For this exercise I calculated the mean nearest-neighbour distance and density of 7 crystals of the CsCl type with SevenNet-0, running SevenNet 0.13.0, and collected the results in the table below. Unlike the other columns, the mean atomic mass needs no calculation beyond the formula.

| crystal | mean nearest-neighbour distance (Å) | mean atomic mass (u) | density (g/cm³) |
|---|---|---|---|
| ZrRh | 2.863 | 97.1 | 8.93 |
| FePd | 2.645 | 81.1 | 9.46 |
| FeNi | 2.466 | 57.3 | 8.24 |
| LiNb | 2.700 | 49.9 | 5.47 |
| ScCu | 2.819 | 54.3 | 5.22 |
| FePt | 2.651 | 125.5 | 14.53 |
| ZrIr | 2.872 | 141.7 | 12.90 |

I see a tendency for mean atomic mass and density to go up together, with some exceptions. Compare ZrRh with FePd: with mean atomic mass values of 97.1 u and 81.1 u, the mean atomic mass of ZrRh is higher. Its density, however, is lower, at 8.93 g/cm³ against 9.46 g/cm³. The atoms in ZrRh are heavier than those in FePd, yet ZrRh is less dense. The larger volume per atom accounts for this: 18.058 Å³ against 14.244 Å³, and density is simply mean atomic mass over volume per atom.